The calculations used r2SCAN+D4 as implemented in the unnamed code. They were carried out for 8 crystals of space group Pnma. The table gives the resulting mean nearest-neighbour distance and minimum direct gap. The mean atomic mass depends only on the formula. It is not an output of the calculations.

```
crystal,mean nearest-neighbour distance (Å),mean atomic mass (u),minimum direct gap (eV)
H4CSN2,1.141,9.51,3.75
SeC2S2N2,1.462,27.88,2.61
SrZnO2,2.105,46.25,2.81
CaH2,2.279,14.03,4.26
Sb2S3,2.501,67.94,1.63
Sr3SiO,2.676,61.39,0.55
BiSbSe3,2.704,113.53,1.22
BiSI,2.798,122.65,2.20
```

In most pairs of crystals, the one with the higher mean atomic mass also has the larger mean nearest-neighbour distance. An exception appears with SeC2S2N2 and CaH2. With 27.88 u, SeC2S2N2 has the higher mean atomic mass, while CaH2 has 14.03 u. The mean nearest-neighbour distance of SeC2S2N2, 1.462 Å, is smaller than the 2.279 Å of CaH2.